Films with (010) faces: surface energy and mean nearest-neighbour distance

In this exercise we look at 10 films with (010) faces. For each one, the surface energy and mean nearest-neighbour distance were calculated with PET-MAD-S 1.6, using UPET.

```
crystal,crystal structure,film,surface energy (J/m²),mean nearest-neighbour distance (Å)
Sc2GaInN4(010),P2_1/m,4.7 Å,2.376,1.991
Mg2TaN3(010),C2/m,4.6 Å,3.700,2.058
TiSi2(010),Fddd,6.1 Å,1.993,2.494
MoGe2(010),Pnma,3.5 Å,1.745,2.531
HfPtSi2(010),Pmc2_1,20.4 Å,2.996,2.537
Cd3TeSeS(010),Cm,4.3 Å,0.284,2.540
ZrSi(010),Pnma,7.6 Å,1.981,2.555
Cd2HgTe2S(010),Imm2,8.9 Å,0.251,2.664
In8CuAu(010),C222,17.9 Å,0.516,2.751
AuPtSn8(010),C222,17.6 Å,0.396,2.800
```

The surface energy ranges from 0.251 J/m² for Cd2HgTe2S(010) up to 3.700 J/m² for Mg2TaN3(010). Here the two properties run against each other: where the surface energy is higher, the mean nearest-neighbour distance is usually smaller. An exception appears with HfPtSi2(010) and TiSi2(010). Although HfPtSi2(010) has the higher surface energy (2.996 J/m² against 1.993 J/m²), its mean nearest-neighbour distance of 2.537 Å is larger than the 2.494 Å of TiSi2(010).